# Calculated work function, density of states near the Fermi level and surface energy of films that contain boron

Here we compare 7 films that contain boron. For each, the table gives the work function, density of states near the Fermi level and surface energy. These were calculated with PBE, using VASP.

| crystal | crystal structure | film | work function (eV) | DOS within 0.2 eV of the Fermi level (states/eV per atom) | surface energy (J/m²) |
|---|---|---|---|---|---|
| MoB4(110) | Immm | 5.1 Å | 4.900 | 0.40 | 1.97 |
| ScNbB2(100) | Pmn2_1 | 6.3 Å | 3.509 | 0.46 | 2.53 |
| ZrTaB2(10-10) | R-3m | 5.8 Å | 4.237 | 0.65 | 2.64 |
| FeNiB2(100) | I-4m2 | 7.4 Å | 4.894 | 0.57 | 2.78 |
| MoB2(11-20) | R-3m | 9.1 Å | 4.847 | 0.44 | 3.01 |
| LiBC5(010) | Amm2 | 15.3 Å | 5.181 | 0.01 | 3.16 |
| TiBeB(11-20) | P-6m2 | 9.8 Å | 4.281 | 0.59 | 3.29 |

The largest work function in the table is that of LiBC5(010). The smallest is that of ScNbB2(100). Look at the work function and the density of states near the Fermi level side by side. Where the work function is larger, the density of states near the Fermi level is mostly lower. An exception appears with TiBeB(11-20) and ScNbB2(100). Of the two, TiBeB(11-20) has the larger work function: 4.281 eV versus 3.509 eV. Its density of states near the Fermi level, however, is higher: 0.59 states/eV per atom versus 0.46 states/eV per atom.